In this experiment 7 crystals of space group P4/nmm that contain fluorine were calculated with PBEsol in GPAW 26.7.0, and their band gap and maximum atomic spin moment are set out below.

```json
[
  {"crystal": "SrMnSbF", "band gap (eV)": 0.33, "max. spin moment of an atom (μB)": 3.42},
  {"crystal": "BaMnAsF", "band gap (eV)": 0.48, "max. spin moment of an atom (μB)": 3.34},
  {"crystal": "BaCoPF", "band gap (eV)": 0.00, "max. spin moment of an atom (μB)": 0.49},
  {"crystal": "CaMnAsF", "band gap (eV)": 0.20, "max. spin moment of an atom (μB)": 3.04},
  {"crystal": "BaMnSbF", "band gap (eV)": 0.00, "max. spin moment of an atom (μB)": 3.31},
  {"crystal": "MnPbAsF", "band gap (eV)": 0.00, "max. spin moment of an atom (μB)": 3.15},
  {"crystal": "BaMnPF", "band gap (eV)": 0.00, "max. spin moment of an atom (μB)": 1.26}
]
```

The maximum atomic spin moment and the band gap broadly go together: crystals whose maximum atomic spin moment is larger mostly have a larger band gap. An exception is BaMnSbF: its maximum atomic spin moment is larger than that of CaMnAsF (3.31 μB against 3.04 μB), yet its band gap is smaller (0.00 eV against 0.20 eV).

No crystal in the table exceeds SrMnSbF in maximum atomic spin moment (3.42 μB), and none falls below BaCoPF (0.49 μB). No monotonic trend in the maximum atomic spin moment emerges down the group: BaMnPF 1.26 μB, BaMnAsF 3.34 μB, BaMnSbF 3.31 μB. BaMnAsF and BaMnSbF are close in maximum atomic spin moment, at 3.34 μB and 3.31 μB, yet distinctly apart in band gap, at 0.48 eV and 0.00 eV.